**Crystals that contain oxygen: calculated net spin moment per atom and band gap**

The table below gives net spin moment per atom and band gap for 12 crystals that contain oxygen. All values were obtained from HSE06 calculations carried out in VASP 6.6.1. Relaxation of the crystal structures had been carried out earlier, with PBE.

```
crystal      structure  net moment per atom (μB)  band gap (eV)
HfMnO3             R-3                      0.00           4.83
Zn2NiO3          P-3m1                      0.00           2.81
Sr2NbRuO6       P4/mmm                      0.11           0.00
Ba2TaRuO6       P4/mmm                      0.11           0.00
SrCu2B2O6       I4/mcm                      0.18           3.27
Li4IrRuO6           C2                      0.25           0.82
BaSrMnSnO6        P3m1                      0.30           3.87
CoH2SeO5          C2/c                      0.33           3.86
VCrO4             Imma                      0.50           2.98
Cr2BiSbO6           R3                      0.60           1.83
Ba3Mn4PbO12      P-3m1                      0.60           1.95
EuCO3              R3m                      1.40           2.72
```

The data give no clear sign that the net spin moment per atom depends on the band gap.